# Computed product of resistivity and mean free path and transverse speed of sound of selected crystals of space group Cmmm

Listed here are 6 crystals of space group Cmmm together with their product of resistivity and mean free path and transverse speed of sound. The values come from PBEsol calculations run in GPAW.

```
crystal,resistivity × mean free path (×10⁻¹⁶ Ω m²),transverse speed of sound (km/s)
WMoSi2Ge2,46.683,4.28
NbWSi2Ge2,17.615,4.14
TaWSi2Ge2,17.453,3.87
NbMo3,7.522,3.32
Cu3Rh,7.223,2.59
TiMo3,6.827,3.23
```

As a rule, the transverse speed of sound is higher where the product of resistivity and mean free path is larger, though the trend is not strict. For Cu3Rh and TiMo3, the relation is reversed. The product of resistivity and mean free path of Cu3Rh is larger (7.223 ×10⁻¹⁶ Ω m² against 6.827 ×10⁻¹⁶ Ω m²), but its transverse speed of sound is lower (2.59 km/s against 3.23 km/s).

At 4.28 km/s, the transverse speed of sound of WMoSi2Ge2 is the highest in the set. At the other end is Cu3Rh, with 2.59 km/s. The mean transverse speed of sound is 4.10 km/s among the 3 crystals that contain germanium and 3.05 km/s among those that do not.